**Table: density and volume per atom of crystals of space group P-3m1 that contain nitrogen**

Runs in Quantum ESPRESSO 7.5 with PBE gave the density and volume per atom of the 14 crystals of space group P-3m1 that contain nitrogen listed in the table. Mean atomic mass was not a result of the runs. It was worked out from each formula.

```
crystal,mean atomic mass (u),density (g/cm³),volume per atom (Å³)
WMoN2,76.95,12.61,10.1
HfNb2CN2,67.39,9.89,11.3
ZrWMo2N4,65.37,10.23,10.6
GaIn2N3,56.90,7.95,11.9
Y2InN3,55.78,6.54,14.2
Cr2WMoN4,54.98,9.96,9.2
Nb8CN7,53.33,8.23,10.8
ZrNb2CN2,52.84,7.70,11.4
Zr5TiN6,49.00,6.95,11.7
V4Ga2PN,48.52,6.07,13.3
TiNb2CN2,45.62,7.16,10.6
Ti2NbCN2,38.11,6.21,10.2
Ti2CN,30.44,5.08,9.9
Li2ZrN2,26.62,4.32,10.2
```

The highest density in the table was found for WMoN2, at 12.61 g/cm³. The lowest density was that of Li2ZrN2, at 4.32 g/cm³. Crystals with a higher mean atomic mass mostly had a higher density as well. Against this tendency, the density of Y2InN3 (6.54 g/cm³) was lower than that of ZrNb2CN2 (7.70 g/cm³), even though Y2InN3 had the higher mean atomic mass (55.78 u against 52.84 u). Density is mean atomic mass divided by volume per atom. The atoms of Y2InN3 were heavier than those of ZrNb2CN2, but they also occupied more space, 14.2 Å³ against 11.4 Å³. The larger volume made Y2InN3 the less dense crystal. Similar mean atomic mass did not mean similar density here. For Y2InN3 and Cr2WMoN4 the mean atomic mass was 55.78 u and 54.98 u, while the density was 6.54 g/cm³ and 9.96 g/cm³. Mean density: 10.93 g/cm³ for the 3 crystals that contain molybdenum, 6.92 g/cm³ for the others. Series: TiNb2CN2 7.16 g/cm³, ZrNb2CN2 7.70 g/cm³, HfNb2CN2 9.89 g/cm³. Down the group, the density rose at each step.

Compared with measurement, PBE usually gives slightly larger volumes and thus slightly smaller densities.